## Calculated values of mean nearest-neighbour distance, elastic constant C44 and density of states near the Fermi level for crystals that contain lithium

The table lists the mean nearest-neighbour distance, elastic constant C44 and density of states near the Fermi level of 13 crystals that contain lithium, calculated with r2SCAN in GPAW.

```json
[
  {"crystal": "LiGa3", "structure": "Cu3Au type", "mean nearest-neighbour distance (Å)": 2.838, "C44 (GPa)": 20.8, "DOS within 0.2 eV of the Fermi level (states/eV per atom)": 0.31},
  {"crystal": "LiSc2Rh", "structure": "Heusler", "mean nearest-neighbour distance (Å)": 2.839, "C44 (GPa)": 21.8, "DOS within 0.2 eV of the Fermi level (states/eV per atom)": 0.61},
  {"crystal": "Li3In", "structure": "Fm-3m", "mean nearest-neighbour distance (Å)": 2.884, "C44 (GPa)": 27.8, "DOS within 0.2 eV of the Fermi level (states/eV per atom)": 0.38},
  {"crystal": "Ca2LiIn", "structure": "Heusler", "mean nearest-neighbour distance (Å)": 3.341, "C44 (GPa)": 32.0, "DOS within 0.2 eV of the Fermi level (states/eV per atom)": 0.47},
  {"crystal": "LiInSn", "structure": "half-Heusler", "mean nearest-neighbour distance (Å)": 2.910, "C44 (GPa)": 32.8, "DOS within 0.2 eV of the Fermi level (states/eV per atom)": 0.03},
  {"crystal": "Li2CdPb", "structure": "Heusler", "mean nearest-neighbour distance (Å)": 2.946, "C44 (GPa)": 35.7, "DOS within 0.2 eV of the Fermi level (states/eV per atom)": 0.32},
  {"crystal": "LiInGe", "structure": "half-Heusler", "mean nearest-neighbour distance (Å)": 2.734, "C44 (GPa)": 45.5, "DOS within 0.2 eV of the Fermi level (states/eV per atom)": 0.01},
  {"crystal": "LiPd2Sb", "structure": "Heusler", "mean nearest-neighbour distance (Å)": 2.743, "C44 (GPa)": 56.1, "DOS within 0.2 eV of the Fermi level (states/eV per atom)": 0.38},
  {"crystal": "Li2AlPt", "structure": "F-43m", "mean nearest-neighbour distance (Å)": 2.612, "C44 (GPa)": 64.1, "DOS within 0.2 eV of the Fermi level (states/eV per atom)": 0.33},
  {"crystal": "LiNi2Sn", "structure": "Heusler", "mean nearest-neighbour distance (Å)": 2.576, "C44 (GPa)": 80.1, "DOS within 0.2 eV of the Fermi level (states/eV per atom)": 0.60},
  {"crystal": "LiCrRu2", "structure": "Heusler", "mean nearest-neighbour distance (Å)": 2.512, "C44 (GPa)": 86.0, "DOS within 0.2 eV of the Fermi level (states/eV per atom)": 0.77},
  {"crystal": "LiRu2W", "structure": "Heusler", "mean nearest-neighbour distance (Å)": 2.605, "C44 (GPa)": 89.8, "DOS within 0.2 eV of the Fermi level (states/eV per atom)": 0.68},
  {"crystal": "LiAl2Rh", "structure": "Heusler", "mean nearest-neighbour distance (Å)": 2.603, "C44 (GPa)": 104.9, "DOS within 0.2 eV of the Fermi level (states/eV per atom)": 0.35}
]
```

Crystals with a larger mean nearest-neighbour distance tend to have a lower elastic constant C44. The trend does not hold for Li2CdPb and LiGa3. Although the mean nearest-neighbour distance of Li2CdPb is larger (2.946 Å compared with 2.838 Å), its elastic constant C44 is higher, at 35.7 GPa against 20.8 GPa. Ca2LiIn and LiSc2Rh likewise do not follow the tendency. The mean nearest-neighbour distance is larger for Ca2LiIn (3.341 Å) than for LiSc2Rh (2.839 Å), whereas the elastic constant C44 is higher for Ca2LiIn (32.0 GPa) than for LiSc2Rh (21.8 GPa). The mean elastic constant C44 is 34.5 GPa among the 4 crystals that contain indium and 62.1 GPa among the rest.